The table below holds band gap, density and mean nearest-neighbour distance for 12 crystals of space group P-4m2. All values were calculated with PBEsol+D3(BJ) using SIESTA.

<table>
<tr><th>crystal</th><th>band gap (eV)</th><th>density (g/cm³)</th><th>mean nearest-neighbour distance (Å)</th></tr>
<tr><td>MgCdS2</td><td>2.213</td><td>3.6</td><td>2.46</td></tr>
<tr><td>MgCdTe2</td><td>1.656</td><td>4.9</td><td>2.77</td></tr>
<tr><td>AlInSbP</td><td>0.234</td><td>4.6</td><td>2.53</td></tr>
<tr><td>Ba2Na2H3F3</td><td>3.377</td><td>4.4</td><td>2.22</td></tr>
<tr><td>Cd2TeSe</td><td>0.639</td><td>6.0</td><td>2.65</td></tr>
<tr><td>AlInSbAs</td><td>0.186</td><td>5.0</td><td>2.59</td></tr>
<tr><td>HgCdSe2</td><td>0.000</td><td>7.1</td><td>2.61</td></tr>
<tr><td>ZnHgSe2</td><td>0.208</td><td>7.2</td><td>2.50</td></tr>
<tr><td>Na2MgS2</td><td>2.922</td><td>1.9</td><td>2.62</td></tr>
<tr><td>MgCdSe2</td><td>1.615</td><td>4.5</td><td>2.58</td></tr>
<tr><td>ZnCdTe2</td><td>1.046</td><td>5.9</td><td>2.67</td></tr>
<tr><td>In2AsP</td><td>0.229</td><td>5.3</td><td>2.57</td></tr>
</table>

ZnHgSe2 has the highest density in the table, 7.2 g/cm³. Na2MgS2 has the lowest, 1.9 g/cm³. In most rows a larger band gap goes with a lower density. Cd2TeSe and AlInSbAs go against the trend. Band gap: 0.639 eV and 0.186 eV. Density: 6.0 g/cm³ and 5.0 g/cm³, so the density of Cd2TeSe is higher. Group series MgCdS2 3.6 g/cm³, MgCdSe2 4.5 g/cm³, MgCdTe2 4.9 g/cm³: density goes up at each step.